Below are 7 crystals with the antifluorite structure. Their lattice parameter a and formation energy were calculated using PBE as implemented in Quantum ESPRESSO 7.5.

```
crystal,a (Å),formation energy (eV/atom)
In2Sn,7.267,0.05
Li2Te,6.503,-1.04
Cu2Te,6.177,0.14
Li2Se,6.000,-1.27
Li2S,5.705,-1.36
Na2O,5.607,-1.19
Li2O,4.627,-1.85
```

Of these crystals, Cu2Te has the highest formation energy, at 0.14 eV/atom, whilst Li2O has the lowest formation energy, at −1.85 eV/atom. The lattice parameter a generally follows the formation energy: where one is higher, the other is usually larger. Compare Cu2Te and In2Sn: 0.14 eV/atom against 0.05 eV/atom for the formation energy, but 6.177 Å against 7.267 Å for the lattice parameter a, so the lattice parameter a of Cu2Te is smaller despite its higher formation energy. Down the group the formation energy climbs steadily: Li2O −1.85 eV/atom, Li2S −1.36 eV/atom, Li2Se −1.27 eV/atom, Li2Te −1.04 eV/atom. Splitting the table, the 4 crystals that contain lithium give a mean formation energy of −1.38 eV/atom, the remainder −0.33 eV/atom.